## Minimum direct gap and elastic constant C44 of crystals that contain aluminium

For 8 crystals that contain aluminium we calculated the minimum direct gap and elastic constant C44 with r2SCAN, using the unnamed plane-wave code. The results are collected in the table below.

| crystal | structure | minimum direct gap (eV) | C44 (GPa) |
|---|---|---|---|
| Al2InSbAs2 | P3m1 | 0.157 | 28.99 |
| Cs2AlCuBr6 | Fm-3m | 0.455 | 19.49 |
| AlInP2 | I-42d | 1.995 | 55.82 |
| AlP | wurtzite | 2.913 | 41.10 |
| AlGa3O6 | R3 | 4.383 | 98.62 |
| AlGaO3 | R3c | 4.899 | 116.32 |
| Al2BiAs | P-4m2 | 0.560 | 42.43 |
| AlGaInP3 | P3m1 | 1.533 | 40.24 |

Values of the minimum direct gap range from 0.157 eV for Al2InSbAs2 to 4.899 eV for AlGaO3. The minimum direct gap and the elastic constant C44 broadly increase together across the table. This tendency is not without exceptions. Cs2AlCuBr6 has a larger minimum direct gap than Al2InSbAs2 (0.455 eV against 0.157 eV), yet its elastic constant C44 is lower (19.49 GPa against 28.99 GPa). Separating the table into the 3 crystals that contain gallium and the others gives mean minimum direct gaps of 3.605 eV and 1.216 eV respectively.